I used UPET 0.3.1 with PET-OMat-S to calculate the Young's modulus, Poisson's ratio, volume per atom and bulk modulus of 10 crystals of space group Amm2. The table collects the results.

```
crystal,Young's modulus (GPa),Poisson's ratio,volume per atom (Å³),bulk modulus (GPa)
Mg14ZnIn,43.77,0.2875,22.25,34.3
Ga3InSb3As,65.56,0.2541,29.92,44.4
GaInCd4Ag2Se8,41.65,0.3451,28.63,44.8
Cd3CoSe4,46.63,0.3295,27.60,45.6
TaVFe2O8,112.23,0.2663,12.96,80.0
ZrHfTiAlN,211.58,0.2381,16.16,134.6
Zr2TiMoN2,245.44,0.2933,14.20,197.9
Zr3Ta2CN4,336.32,0.2744,11.96,248.4
TaNb5C6,230.79,0.3557,11.73,266.6
Ti3Nb2VN6,355.95,0.2883,9.90,280.2
```

Knowing the Poisson's ratio of a crystal in this table tells little about its bulk modulus. The crystals Mg14ZnIn and Ti3Nb2VN6 have nearly the same Poisson's ratio (0.2875 and 0.2883), but their bulk modulus differs clearly: 34.3 GPa against 280.2 GPa.